Results on volume per atom, elastic constant C13 and elastic constant C33 for crystals of space group P4/mmm

Calculations with PET-OMat-S in UPET 0.3.1 have now been completed for 9 crystals of space group P4/mmm, and the table presents the resulting volume per atom, elastic constant C13 and elastic constant C33.

```
crystal    volume per atom (Å³)  C13 (GPa)  C33 (GPa)
ZrHfTi2N4                  10.9      131.2     518.86
TaCo2Ru                    13.0      168.9     339.83
Sr2TiMnO6                  12.0       81.0     297.59
Ca2TaFeO6                  12.6       80.3     266.69
Mg2CoAg                    16.1       65.1      83.48
SrHfBiSb5                  28.0       44.2      72.65
LaPbBi2                    31.5       42.7      70.81
La6AlPb                    31.9       31.2      54.35
CsCd4P3                    27.1       11.0      40.11
```

Crystals with a higher elastic constant C33 tend to have a smaller volume per atom, although the relation is not strict. The comparison of LaPbBi2 with CsCd4P3 runs against this tendency. Although the elastic constant C33 of LaPbBi2 is higher, at 70.81 GPa compared with 40.11 GPa, its volume per atom of 31.5 Å³ is larger than the 27.1 Å³ of CsCd4P3. The values of volume per atom are bounded by those of La6AlPb and ZrHfTi2N4, at 31.9 Å³ and 10.9 Å³ respectively.